## Sheets that contain gallium and their calculated layer spacing, interlayer binding energy and mean nearest-neighbour distance

The following table reports calculated values of the layer spacing, interlayer binding energy and mean nearest-neighbour distance for 8 sheets that contain gallium, obtained at the PET-MAD-S 1.6+D3(BJ) level in UPET 0.3.1.

| crystal | form | layer spacing (Å) | binding energy of the two layers (J/m²) | mean nearest-neighbour distance (Å) |
|---|---|---|---|---|
| GaS | turned 180°, S over Ga | 7.748 | 0.305 | 2.328 |
| GaInS2 | parallel, S over Ga | 7.946 | 0.300 | 2.432 |
| GaSe | turned 180°, Se over a hollow | 7.979 | 0.292 | 2.448 |
| Ga2TeSe | turned 180°, Se over a hollow | 8.199 | 0.285 | 2.498 |
| GaInTe2 | turned 180°, Te over a hollow | 8.521 | 0.271 | 2.685 |
| GaInSeS | turned 180°, S over Se | 8.738 | 0.161 | 2.493 |
| GaInSe2 | parallel, Se over Se | 8.922 | 0.168 | 2.558 |
| GaSbSe2S | turned 180°, Se over S | 9.935 | 0.212 | 2.620 |

The mean nearest-neighbour distance spans the range from 2.328 Å for GaS to 2.685 Å for GaInTe2. On the whole, the mean nearest-neighbour distance and the layer spacing rise together: where the mean nearest-neighbour distance is larger, the layer spacing is usually larger too. One departure from the trend concerns GaInTe2 and GaInSe2. Although the mean nearest-neighbour distance of GaInTe2 is larger, at 2.685 Å compared with 2.558 Å, its layer spacing is smaller, 8.521 Å against 8.922 Å.